# Gap between filled and empty levels and defect formation energy for a set of fluorine interstitials in crystals that contain fluorine

The table lists 6 fluorine interstitials in crystals that contain fluorine together with their gap between filled and empty levels and defect formation energy, calculated with PBE in GPAW 26.7.0.

```
crystal  crystal structure                                                                    defect  gap between filled and empty levels (eV)  defect formation energy (eV)
K2TiF6               P-3m1                                          F interstitial, cell of 28 atoms                                      0.86                           0.9
CdF2              fluorite                                          F interstitial, cell of 25 atoms                                      0.00                           1.3
AlGaF6                 R-3                                          F interstitial, cell of 33 atoms                                      1.20                           1.7
RbBiF6                 R-3  F interstitial, +2% biaxial strain in the (0001) plane, cell of 25 atoms                                      1.18                           0.9
AlF3                  R-3c                                          F interstitial, cell of 33 atoms                                      0.00                           6.5
KAuF4               I4/mcm                                          F interstitial, cell of 25 atoms                                      0.48                           0.5
```

A relation between the defect formation energy and the gap between filled and empty levels is not apparent from these data.

The defects are neutral, and their energies refer to atoms exchanged with the pure elements.